Calculation results for films that contain nitrogen, ionisation energy, electron affinity and mean nearest-neighbour distance

This table holds calculated ionisation energy, electron affinity and mean nearest-neighbour distance for 15 films that contain nitrogen. The method was PBE, run in VASP.

```
crystal          crystal structure                     film  ionisation energy (eV)  electron affinity (eV)  mean nearest-neighbour distance (Å)
ScAl4N5(10-10)                   –  14 Å, Sc at the surface                   3.584                    1.93                                1.906
YScN2(100)                  P4/nmm                    8.4 Å                   2.790                    2.77                                2.195
ScAl2GaN4(010)                  Cm                    8.1 Å                   4.950                    2.78                                1.891
Sc3AlInN5(010)                Imm2                    6.8 Å                   4.006                    2.78                                2.182
NbN(110)                    I4_1md                    6.2 Å                   2.929                    2.78                                2.134
Sc2Al2InN5(110)               C2/m                    8.8 Å                   3.454                    2.83                                1.976
Sc2AlIn2N5(010)               Imm2                    6.8 Å                   4.088                    2.92                                2.193
Sc5AlN6(100)                  C2/m                   14.1 Å                   3.153                    2.96                                2.135
MgSiN2(11-20)                  R3m                    6.2 Å                   4.941                    3.29                                1.767
Sc3In2N5(110)               I4/mmm                    4.6 Å                   4.084                    3.58                                2.186
Al2Ga2PN3(110)                Fmm2                    7.2 Å                   4.333                    3.83                                1.921
ZnSiN2(11-20)                 P3m1                    9.2 Å                   5.130                    4.10                                1.774
BN(110)                zinc blende                    6.4 Å                   6.523                    4.32                                1.513
Ga2PN(11-20)                  P3m1                    5.3 Å                   5.409                    4.44                                2.024
Ga2AsN(11-20)                  R3m                    5.5 Å                   4.919                    4.59                                2.065
```

Where the ionisation energy is higher, the mean nearest-neighbour distance is mostly smaller. Sc2AlIn2N5(010) and NbN(110) break the tendency. With 4.088 eV, the ionisation energy of Sc2AlIn2N5(010) is higher than the 2.929 eV of NbN(110). Its mean nearest-neighbour distance, 2.193 Å, is larger than the 2.134 Å of NbN(110). Another counterexample is Ga2AsN(11-20) compared with ScAl4N5(10-10). Ga2AsN(11-20) has the higher ionisation energy (4.919 eV vs. 3.584 eV). Its mean nearest-neighbour distance is larger (2.065 Å vs. 1.906 Å). In mean nearest-neighbour distance, YScN2(100) leads the table with 2.195 Å. BN(110) comes last with 1.513 Å.